# Computed formation energy and maximum atomic spin moment of crystals of space group P4mm that contain tin

The formation energy and maximum atomic spin moment shown here for 7 crystals of space group P4mm that contain tin were obtained by calculation, with PBEsol as the method and GPAW 26.7.0 as the program. The column for mean atomic mass is determined by the formula alone, not by the calculations.

```
crystal    mean atomic mass (u)  formation energy (eV/atom)  max. spin moment of an atom (μB)
Mn3Rh3Sn2                    89                     −0.0858                             2.852
Mn3Ir3Sn2                   122                      0.0486                             2.725
Mn3Ni3Sn2                    72                     −0.0316                             2.667
Mn3Co3Sn2                    72                      0.1023                             2.493
MnAlCuSn                     66                      0.0392                             2.441
Mn3Fe3Sn2                    71                      0.0945                             2.178
CoCu2Sn                      76                      0.1301                             0.753
```

The maximum atomic spin moment and the formation energy tend to run against each other. Where the maximum atomic spin moment is larger, the formation energy is mostly lower. One exception is Mn3Ir3Sn2 compared with Mn3Ni3Sn2. Although the maximum atomic spin moment of Mn3Ir3Sn2 is larger, at 2.725 μB against 2.667 μB, its formation energy of 0.0486 eV/atom is higher than the −0.0316 eV/atom of Mn3Ni3Sn2. With one element exchanged for its heavier group partner each time, the maximum atomic spin moment changes without a consistent direction: Mn3Co3Sn2 2.493 μB, Mn3Rh3Sn2 2.852 μB, Mn3Ir3Sn2 2.725 μB.